# Density and minimum direct gap of crystals that contain hafnium

Using the unnamed code with HSE06, we calculated the density and minimum direct gap of 10 crystals that contain hafnium. The table summarises these values.

| crystal | structure | density (g/cm³) | minimum direct gap (eV) |
|---|---|---|---|
| HfSiO4 | F-43m | 3.3 | 6.30 |
| Li2HfF6 | P-31m | 5.1 | 10.04 |
| SrSc2HfO6 | P4/mmm | 6.0 | 3.15 |
| HfS2 | P4_2/nmc | 6.6 | 1.57 |
| BaHfAl2O6 | R32 | 7.2 | 4.84 |
| Ba2HfTiO6 | P4/mmm | 7.3 | 3.45 |
| HfSe2 | P4_2/nmc | 7.9 | 0.89 |
| HfO2 | Pca2_1 | 10.5 | 6.35 |
| HfO2 | P4_2/nmc | 10.5 | 6.41 |
| HfO2 | fluorite | 10.8 | 5.41 |

- The density does not follow the minimum direct gap in any clear way across this table.
- HfSiO4 and HfO2 (Pca2_1) have nearly the same minimum direct gap (6.30 eV and 6.35 eV), yet their values of density differ clearly: 3.3 g/cm³ against 10.5 g/cm³.
- The largest minimum direct gap in the table belongs to Li2HfF6 (10.04 eV). The smallest minimum direct gap belongs to HfSe2 (0.89 eV).